**Crystals of space group Pmm2 that contain nitrogen: lattice parameter b, volume per atom, density and lattice parameter c**

For 7 crystals of space group Pmm2 that contain nitrogen, the lattice parameter b, volume per atom, density and lattice parameter c were calculated with rVV10, using VASP. The results are collected in the table that follows.

```
crystal    b (Å)  volume per atom (Å³)  density (g/cm³)   c (Å)
AlB3As2N2   6.63                14.467            3.404  5.5130
Ga2B2AsN3   7.00                14.772            3.906  5.4384
InB3As2N2   6.35                15.307            4.409  5.8371
GaB3Sb2N2   6.28                15.981            4.854  5.9291
Ta2NbVN4    5.72                10.697           10.901  5.0819
GaB3As2N2   6.66                14.683            3.958  5.5397
GaB3P2N2    6.76                13.976            2.853  5.3748
```

A larger lattice parameter b usually goes along with a lower density, although the pattern is not strict. The trend fails for Ga2B2AsN3 against AlB3As2N2: Ga2B2AsN3 leads in lattice parameter b (7.00 Å against 6.63 Å), but its density is higher (3.906 g/cm³ against 3.404 g/cm³). The lattice parameter b ranges from 5.72 Å for Ta2NbVN4 to 7.00 Å for Ga2B2AsN3. Those 4 crystals that contain gallium average 6.67 Å in lattice parameter b, while the remaining ones average 6.23 Å.